## Films with (100) faces that contain arsenic: density of states near the Fermi level and work function

We start from a table of 8 films with (100) faces that contain arsenic. The columns give the density of states near the Fermi level and work function, which were obtained from PBEsol calculations run in Quantum ESPRESSO.

| crystal | crystal structure | film | DOS within 0.2 eV of the Fermi level (states/eV per atom) | work function (eV) |
|---|---|---|---|---|
| NbAsP(100) | – | 8 Å, As at the surface | 0.42 | 3.8 |
| CaPd2SbAs(100) | – | 9 Å, Sb at the surface | 0.51 | 4.3 |
| BiAs(100) | – | 11 Å, As at the surface | 0.15 | 4.3 |
| MnCuAs(100) | P4/nmm | 7.1 Å | 0.62 | 4.5 |
| Ru3AsP2(100) | – | 8 Å, As at the surface | 0.78 | 4.7 |
| NbWSi2As2(100) | – | 8 Å, As at the surface | 0.51 | 4.8 |
| WMoSi2As2(100) | – | 8 Å, As at the surface | 0.71 | 4.8 |
| Ru2AsP(100) | Pmn2_1 | 6.4 Å | 0.85 | 4.9 |

- The density of states near the Fermi level ranges from 0.15 states/eV per atom for BiAs(100) up to 0.85 states/eV per atom for Ru2AsP(100).
- There is a clear tendency here: where the work function is larger, the density of states near the Fermi level is usually higher too.
- A departure from this is found for NbWSi2As2(100) and MnCuAs(100). Although the work function of NbWSi2As2(100) is larger (4.8 eV versus 4.5 eV), its density of states near the Fermi level is lower (0.51 states/eV per atom versus 0.62 states/eV per atom).